# Lattice parameter a and density of crystals of space group Aem2 that contain indium

Using UPET with PET-OMAD-S, the lattice parameter a and density were calculated for 6 crystals of space group Aem2 that contain indium. The table below shows what came out. Unlike the other columns, the mean atomic mass needs no calculation of this kind. We can work it out from the formula alone.

| crystal | a (Å) | density (g/cm³) | mean atomic mass (u) |
|---|---|---|---|
| AlIn3AsP3 | 8.2476 | 4.5 | 67.41 |
| GaIn | 9.6521 | 6.5 | 92.27 |
| AlGaIn2N4 | 6.7068 | 6.1 | 47.80 |
| AlGaInBiSb4 | 8.9909 | 5.6 | 113.44 |
| Al2GaInN4 | 6.4782 | 5.2 | 36.82 |
| InAgS2 | 8.1956 | 5.0 | 71.70 |

The lattice parameter a and the mean atomic mass tend to go together here. In most cases, a crystal whose lattice parameter a is larger also has a mean atomic mass that is higher, although there can be exceptions. AlIn3AsP3 does not follow this pattern. Its lattice parameter a of 8.2476 Å is larger than the 8.1956 Å of InAgS2, yet its mean atomic mass, 67.41 u, is lower than that of InAgS2 (71.70 u). The crystal with the largest lattice parameter a is GaIn (9.6521 Å), and the one with the smallest lattice parameter a is Al2GaInN4 (6.4782 Å).